Ionisation energy and minimum direct gap of films that contain yttrium from calculation

The following table gives calculated values of ionisation energy and minimum direct gap for 8 films that contain yttrium. The calculations were carried out in GPAW 26.7.0 at the HSE06@PBE level. The structures used here were not relaxed in the present calculations but had previously been relaxed with r2SCAN.

```json
[
  {"crystal": "YAuSn(110)", "crystal structure": "half-Heusler", "film": "4.7 Å", "ionisation energy (eV)": 3.809, "minimum direct gap (eV)": 0.732},
  {"crystal": "YGaIn2N4(010)", "crystal structure": "Cm", "film": "7.1 Å", "ionisation energy (eV)": 5.243, "minimum direct gap (eV)": 1.865},
  {"crystal": "NaYS2(11-20)", "crystal structure": "R-3m", "film": "8.0 Å", "ionisation energy (eV)": 5.677, "minimum direct gap (eV)": 3.599},
  {"crystal": "Ba2YNbO6(110)", "crystal structure": "Fm-3m", "film": "8.9 Å", "ionisation energy (eV)": 6.456, "minimum direct gap (eV)": 3.785},
  {"crystal": "RbYS2(11-20)", "crystal structure": "R-3m", "film": "4.1 Å", "ionisation energy (eV)": 5.875, "minimum direct gap (eV)": 4.021},
  {"crystal": "Y2HfO5(001)", "crystal structure": "Cmcm", "film": "16.1 Å", "ionisation energy (eV)": 5.599, "minimum direct gap (eV)": 4.647},
  {"crystal": "YNbO4(010)", "crystal structure": "Imm2", "film": "9.9 Å", "ionisation energy (eV)": 7.909, "minimum direct gap (eV)": 5.201},
  {"crystal": "YClO(100)", "crystal structure": "P4/nmm", "film": "3.9 Å", "ionisation energy (eV)": 8.415, "minimum direct gap (eV)": 6.698}
]
```

The ionisation energy and the minimum direct gap broadly rise together: crystals whose ionisation energy is higher usually also have a larger minimum direct gap. An exception to the trend appears when Ba2YNbO6(110) is compared with Y2HfO5(001). The ionisation energy of Ba2YNbO6(110), 6.456 eV, is higher than that of Y2HfO5(001), 5.599 eV, and still its minimum direct gap is smaller, 3.785 eV against 4.647 eV.